### Calculated elastic constant C33, elastic constant C44, maximum zone-centre phonon frequency without LO shift and volume per atom of crystals of space group R3

The table below gives the calculated elastic constant C33, elastic constant C44, maximum zone-centre phonon frequency without LO shift and volume per atom of 11 crystals of space group R3, obtained with MACE-MPA-0 in MACE 0.3.16.

```
crystal,C33 (GPa),C44 (GPa),"max. phonon at Γ, no LO shift (cm⁻¹)",volume per atom (Å³)
FeNi3Si4,316,97.56,383.7,10.94
VCr3Si4,333,96.79,423.4,12.64
TiCr3Si4,324,85.63,418.1,13.12
Hf3Si3N8,310,73.23,783.0,11.60
Ti2CoNiO6,260,64.52,673.1,10.56
ScCuSn2O6,162,47.89,583.9,12.49
LaLuSc2O6,163,41.41,580.5,14.62
Al8AsP7,129,39.06,388.7,19.57
CsNiP3O9,101,34.92,1190.5,16.58
Nb2GeO6,84,27.48,902.0,14.09
Ni2CuTeO6,265,26.21,620.6,10.82
```

FeNi3Si4 has the highest elastic constant C44 in the table (97.56 GPa), and Ni2CuTeO6 the lowest elastic constant C44 (26.21 GPa). On the whole, the elastic constant C33 is higher where the elastic constant C44 is higher. The tendency does not hold for ScCuSn2O6 against Ni2CuTeO6: the elastic constant C44 is higher for ScCuSn2O6 (47.89 GPa against 26.21 GPa), whereas its elastic constant C33 is lower (162 GPa against 265 GPa).